## Maximum atomic spin moment and density of states near the Fermi level across point defects in crystals that contain copper

The table lists maximum atomic spin moment and density of states near the Fermi level for 6 point defects in crystals that contain copper. We compute every value with PBEsol, running VASP 6.6.1.

| crystal | crystal structure | defect | max. spin moment of an atom (μB) | DOS within 0.4 eV of the Fermi level (states/eV per atom) |
|---|---|---|---|---|
| CoCu3 | Cmcm | 8.33% Au | 1.596 | 0.74 |
| CoNiCu | I4mm | Ni-on-Co antisite, cell of 27 atoms | 1.613 | 1.04 |
| Co3Ni4Cu3 | P3m1 | 25% Pd | 1.753 | 0.94 |
| Co9Cu5 | P3m1 | 11.1% Fe | 2.252 | 0.86 |
| Cu3Ge | P-6m2 | 8.33% Fe | 2.719 | 0.52 |
| MnCuSb | I-4m2 | O interstitial, cell of 25 atoms | 3.765 | 0.44 |

If we scan the maximum atomic spin moment column, the O interstitial in MnCuSb comes out on top and CoCu3 with 8.33% Au ends up at the bottom. If we compare any two crystals, the one with the larger maximum atomic spin moment most often has the lower density of states near the Fermi level.

Not every pair follows it. Co3Ni4Cu3 with 25% Pd has a maximum atomic spin moment of 1.753 μB and CoCu3 with 8.33% Au one of 1.596 μB, but the density of states near the Fermi level of Co3Ni4Cu3 with 25% Pd is 0.94 states/eV per atom, which is higher than the 0.74 states/eV per atom of CoCu3 with 8.33% Au. CoCu3 with 8.33% Au and the Ni-on-Co antisite in CoNiCu have almost the same maximum atomic spin moment, 1.596 μB and 1.613 μB, but their density of states near the Fermi level differs clearly: 0.74 states/eV per atom against 1.04 states/eV per atom.